**Debye temperature, shear modulus and maximum zone-centre phonon frequency without LO shift of crystals that contain tungsten**

Here are the calculated Debye temperature, shear modulus and maximum zone-centre phonon frequency without LO shift of 12 crystals that contain tungsten. Method: MACE-MPA-0, run in MACE.

| crystal | elastic Debye temperature (K) | shear modulus (GPa) | max. phonon at Γ, no LO shift (cm⁻¹) |
|---|---|---|---|
| TiTaW2 (P4/mmm) | 270.1 | 63.1 | 226.81 |
| Ti3Ta2WSi2 (Pm) | 296.8 | 48.3 | 325.96 |
| Ta3W5 (Pmmm) | 328.7 | 114.6 | 193.41 |
| Nb3Ir4WSi4 (Pm) | 408.2 | 113.9 | 396.49 |
| LuWO4 (Cmmm) | 414.1 | 76.8 | 760.88 |
| TiAl3Co3W (R-3m) | 418.7 | 68.0 | 394.04 |
| WSnO5 (Pmn2_1) | 422.8 | 59.7 | 856.77 |
| VW3Si4Ge4 (Imm2) | 519.0 | 143.2 | 308.52 |
| TiAlWC (P6_3mc) | 527.0 | 120.0 | 621.17 |
| WB2 (P6/mmm) | 527.8 | 140.0 | 822.45 |
| Cr2AlWN4 (P3m1) | 601.9 | 121.8 | 581.32 |
| W3MoC4 (Imm2) | 614.5 | 227.7 | 659.66 |

Where the shear modulus is higher, the Debye temperature is usually higher too. Not all crystals follow this. Ta3W5 has a higher shear modulus than WSnO5, 114.6 GPa against 59.7 GPa. Its Debye temperature, 328.7 K, is still lower than the 422.8 K of WSnO5. The same holds for Nb3Ir4WSi4 and TiAl3Co3W. Nb3Ir4WSi4 has a higher shear modulus than TiAl3Co3W (113.9 GPa and 68.0 GPa). Its Debye temperature, however, is lower (408.2 K and 418.7 K). Crystals that contain titanium (4 of them) average 74.8 GPa in shear modulus, the rest 124.7 GPa. Across the table, the shear modulus ranges from 48.3 GPa for Ti3Ta2WSi2 to 227.7 GPa for W3MoC4.